**Films with (100) faces: surface energy and mean nearest-neighbour distance**

Table entries give the surface energy and mean nearest-neighbour distance for 12 films with (100) faces. These values come from PET-OMat-S calculations carried out in UPET.

| crystal | crystal structure | film | surface energy (J/m²) | mean nearest-neighbour distance (Å) |
|---|---|---|---|---|
| CoNiB2(100) | P2_1/m | 7.4 Å | 2.4 | 1.90 |
| HfNbNO3(100) | P2_1 | 5.0 Å | 1.0 | 1.97 |
| La2CuO4(100) | I4/mmm | 4.0 Å | 0.9 | 2.12 |
| FeCo(100) | Cmmm | 8.3 Å | 2.7 | 2.39 |
| Ga2AsP(100) | P-4m2 | 13.7 Å | 0.6 | 2.41 |
| TiSi(100) | Pnma | 13.1 Å | 2.3 | 2.47 |
| Ni5Pd(100) | C2/m | 12.4 Å | 2.1 | 2.48 |
| TaNi3(100) | Pmmn | 6.4 Å | 2.3 | 2.51 |
| TiGe2(100) | Fddd | 3.8 Å | 1.3 | 2.55 |
| NbW8(100) | I4/mmm | 4.8 Å | 3.9 | 2.64 |
| Hf3Ge2(100) | P4/mbm | 10.6 Å | 2.1 | 2.70 |
| Al3In(100) | I4/mmm | 10.5 Å | 0.6 | 2.96 |

The surface energy and the mean nearest-neighbour distance appear to vary independently of each other within this set. The mean nearest-neighbour distance ranges from 1.90 Å for CoNiB2(100) to 2.96 Å for Al3In(100).